Results for crystals that contain sulfur: Poisson's ratio, longitudinal speed of sound and transverse speed of sound

I ran PBEsol calculations in ABINIT 10.8.3 for 13 crystals that contain sulfur, and the table gives the resulting Poisson's ratio, longitudinal speed of sound and transverse speed of sound.

| crystal | structure | Poisson's ratio | longitudinal speed of sound (km/s) | transverse speed of sound (km/s) |
|---|---|---|---|---|
| Ag2S | Pn-3m | 0.495 | 3.20 | 0.3 |
| CdS | zinc blende | 0.368 | 4.19 | 1.9 |
| Zn2HgSe2S | I-4m2 | 0.324 | 3.83 | 2.0 |
| Zn3HgSe2S2 | P3m1 | 0.331 | 4.18 | 2.1 |
| SnPb2SeS2 | P-3m1 | 0.264 | 3.72 | 2.1 |
| Zn3HgSeS3 | P3m1 | 0.327 | 4.35 | 2.2 |
| AlGaHgS4 | I-4 | 0.270 | 4.05 | 2.3 |
| MgZn2Se2S | I-4m2 | 0.333 | 4.69 | 2.3 |
| Zn3CdSeS3 | P3m1 | 0.322 | 4.75 | 2.4 |
| Zn2CdS3 | I-4m2 | 0.333 | 4.91 | 2.5 |
| SrS | rock salt | 0.233 | 5.17 | 3.1 |
| KAsS2 | R-3m | 0.245 | 5.27 | 3.1 |
| Li2S | antifluorite | 0.185 | 7.18 | 4.5 |

Of all the crystals in the table, Ag2S came out with the highest Poisson's ratio, 0.495, while Li2S came out with the lowest Poisson's ratio, 0.185. There was a general tendency for a higher transverse speed of sound to go with a lower Poisson's ratio. One exception was Zn2CdS3: its transverse speed of sound was higher than that of SnPb2SeS2 (2.5 km/s against 2.1 km/s), yet its Poisson's ratio was higher (0.333 against 0.264).